## Results for crystals with the spinel structure: density and volume per atom

The table lists density and volume per atom for 7 crystals with the spinel structure, calculated with SevenNet-l3i5 in SevenNet. The mean atomic mass in the table comes from the formula of each crystal rather than from the calculations.

\begin{tabular}{lrrr}
\hline
crystal & mean atomic mass (u) & density (g/cm³) & volume per atom (Å³) \\
\hline
In2CdSe4 & 94 & 5.64 & 27.7 \\
ZnIn2Te4 & 115 & 5.89 & 32.4 \\
Co2SiO4 & 30 & 5.03 & 9.9 \\
Ga2CdSe4 & 81 & 5.51 & 24.4 \\
AlFe2O4 & 29 & 4.58 & 10.5 \\
Al2CdSe4 & 69 & 4.86 & 23.5 \\
Co2GeO4 & 36 & 5.67 & 10.6 \\
\hline
\end{tabular}

On the whole, volume per atom and mean atomic mass rise together in this table: where the volume per atom is larger, the mean atomic mass is mostly higher too. The comparison of AlFe2O4 with Co2SiO4 runs against the tendency: the volume per atom of AlFe2O4 is larger (10.5 Å³ against 9.9 Å³), whereas its mean atomic mass is lower (29 u against 30 u). Averaged over the 3 crystals that contain oxygen, the volume per atom is 10.3 Å³, while the remaining crystals average 27.0 Å³.